## Calculated band gap, electron affinity and ionisation energy for sheets that contain tellurium

We calculated the band gap, electron affinity and ionisation energy of 8 sheets that contain tellurium with vdW-DF-cx, using SIESTA 5.4.2. The results are collected in the table.

| crystal | form | band gap (eV) | electron affinity (eV) | ionisation energy (eV) |
|---|---|---|---|---|
| MoTeSe | 4 layers | 0.49 | 3.739 | 4.22 |
| GeSnSb4Te8 | single layer | 0.63 | 4.122 | 4.75 |
| MnBi2Te4 | single layer | 0.84 | 3.999 | 4.84 |
| GeBi2Te4 | 2 layers | 0.68 | 4.176 | 4.85 |
| MoTe2 | single layer | 1.11 | 3.867 | 4.98 |
| GaTe | single layer | 1.58 | 3.666 | 5.25 |
| InTe | single layer | 1.66 | 3.760 | 5.42 |
| Bi2TeSe2 | parallel, Se over Se | 0.96 | 4.822 | 5.78 |

The largest band gap in the table was found for InTe, at 1.66 eV. The smallest band gap was that of MoTeSe, at 0.49 eV. On the whole, the ionisation energy tended to be higher where the band gap was larger. The trend did not hold for GaTe and Bi2TeSe2: GaTe had the larger band gap (1.58 eV, against 0.96 eV for Bi2TeSe2), but its ionisation energy, 5.25 eV, was lower than that of Bi2TeSe2, 5.78 eV.